Table of minimum optical phonon frequency and volume per atom for crystals that contain scandium

For 9 crystals that contain scandium, we calculated the minimum optical phonon frequency and volume per atom with r2SCAN, using the unnamed plane-wave code. The results are collected in the table.

| crystal | structure | min. optical phonon at Γ (cm⁻¹) | volume per atom (Å³) |
|---|---|---|---|
| Sc4AlN5 | C2/m | 198.04 | 10.798 |
| Sc2AlN3 | P-3m1 | 186.60 | 10.336 |
| Y2ScAlO6 | P-6m2 | 105.17 | 12.655 |
| Sc3GaInN5 | R3m | 84.87 | 11.223 |
| Sc2GaN3 | C2/c | 59.67 | 10.786 |
| ScSbO4 | I-4 | 54.75 | 26.625 |
| ScTaO4 | Cmc2_1 | 48.15 | 12.639 |
| ScAu2 | cubic Laves | -59.02 | 19.343 |
| LuScO3 | R-3c | -252.94 | 13.310 |

The volume per atom ranges from 10.336 Å³ for Sc2AlN3 to 26.625 Å³ for ScSbO4. The minimum optical phonon frequency and the volume per atom tend to move in opposite directions in this table, although not every pair of crystals follows the pattern. One exception is Y2ScAlO6, whose minimum optical phonon frequency of 105.17 cm⁻¹ is higher than the 59.67 cm⁻¹ of Sc2GaN3, whilst its volume per atom, 12.655 Å³, is larger than 10.786 Å³. The tendency is broken once more by ScSbO4 and LuScO3. Although the minimum optical phonon frequency of ScSbO4 is higher (54.75 cm⁻¹ against -252.94 cm⁻¹), the volume per atom of ScSbO4 is larger, with 26.625 Å³ against 13.310 Å³. If you split the table into the 4 crystals that contain nitrogen and the rest, the mean volume per atom is 10.786 Å³ for the first group and 16.914 Å³ for the second. Frequencies listed with a minus sign are imaginary frequencies. When one appears, the structure is not stable in the form given here.